### Table of density and volume per atom: crystals that contain bismuth

Each of the 12 crystals that contain bismuth below was calculated with PBE in the unnamed code, and the table gives the resulting density and volume per atom.

```
crystal	density (g/cm³)	volume per atom (Å³)
Si3Bi (Im-3m)	5.758	21.14
BiS (P4mm)	8.725	22.94
BiP (P4/mmm)	7.409	26.89
BiSe4 (Fd-3m)	6.110	28.53
Bi2Te2O (P4/nmm)	7.967	28.73
BiTe3 (Cu3Au type)	8.365	29.37
Mg3BiSb (Pm-3m)	4.411	30.39
Si3Bi2Te2 (P6mm)	5.868	30.62
Si2Bi2S (P-6m2)	5.071	33.15
Bi2Te5 (P-3m1)	7.052	35.52
BiAs (wurtzite)	6.613	35.64
Bi4Te (R32)	7.554	42.36
```

No crystal here has a density above that of BiS, which is 8.725 g/cm³, and none has one below that of Mg3BiSb, which is 4.411 g/cm³. In this table the density and the volume per atom show no clear relation. Mean atomic mass (u) divided by volume per atom (Å³), then multiplied by 1.6605, gives the density in g/cm³. The density is almost equal for Si3Bi (5.758 g/cm³) and Si3Bi2Te2 (5.868 g/cm³), but the volume per atom is 21.14 Å³ for the first and 30.62 Å³ for the second. Split by whether they contain silicon, the crystals give mean densities of 5.566 g/cm³ (the 3 that do) and 7.134 g/cm³ (the rest).

Volumes from PBE tend to be a little larger than measured ones, which makes the densities a little too low.